The table gives formation energy, density of states near the Fermi level, density and mean nearest-neighbour distance of 11 crystals of two elements. These are calculated values, obtained with PBEsol in VASP 6.6.1.

```
crystal	formation energy (eV/atom)	DOS within 0.2 eV of the Fermi level (states/eV per atom)	density (g/cm³)	mean nearest-neighbour distance (Å)
Ag7Au (Pmm2)	-0.0149	0.26	11.8	2.85
Ge2C (I4_1/amd)	0.5889	0.19	5.8	2.04
Ba2Ge3 (Imm2)	-0.4818	0.62	5.3	2.83
CoSn (P6/mmm)	-0.1766	0.72	9.0	2.58
NiRh2 (P-3m1)	0.0538	1.63	11.6	2.55
PtSi (Pmmn)	-0.6877	0.13	12.9	2.42
SnAs (rock salt)	-0.1024	0.32	6.9	2.86
Ni2Ge (P6_3/mmc)	-0.3419	0.60	9.2	2.37
In2Au (C2/m)	-0.0926	0.41	10.7	2.95
Fe2Pb (P6_3/mmc)	0.5540	0.97	11.6	2.60
NiPt (Imm2)	-0.0622	1.59	16.4	2.57
```

The formation energy of Ge2C is the highest in the set (0.5889 eV/atom). The formation energy of PtSi is the lowest (-0.6877 eV/atom). The density of states near the Fermi level does not follow the formation energy in any clear way in this set.